Band gap, effective hole mass and density across crystals of three elements

Below are 7 crystals of three elements with their band gap, effective hole mass and density, all computed at the LDA level using SIESTA 5.4.2.

| crystal | structure | band gap (eV) | hole mass (mₑ) | density (g/cm³) |
|---|---|---|---|---|
| Zn5Te4Se | Imm2 | 1.11 | 0.20 | 5.7 |
| InBiSe3 | R3m | 0.57 | 0.32 | 7.1 |
| Al5AsP4 | R3m | 1.16 | 0.35 | 2.7 |
| WMoS4 | Cm | 0.71 | 0.63 | 6.7 |
| LiAlS2 | I-42d | 3.20 | 0.67 | 2.1 |
| MgZnO2 | I-42d | 2.15 | 0.87 | 4.4 |
| WMoTe4 | Pmma | 0.64 | 1.33 | 9.0 |

Crystals with a higher density tend to have a smaller band gap. MgZnO2 runs against this trend: its density is higher than that of Al5AsP4 (4.4 g/cm³ against 2.7 g/cm³), yet its band gap, at 2.15 eV, is larger than the 1.16 eV of Al5AsP4. In this set, the band gap is largest for LiAlS2 (3.20 eV) and smallest for InBiSe3 (0.57 eV).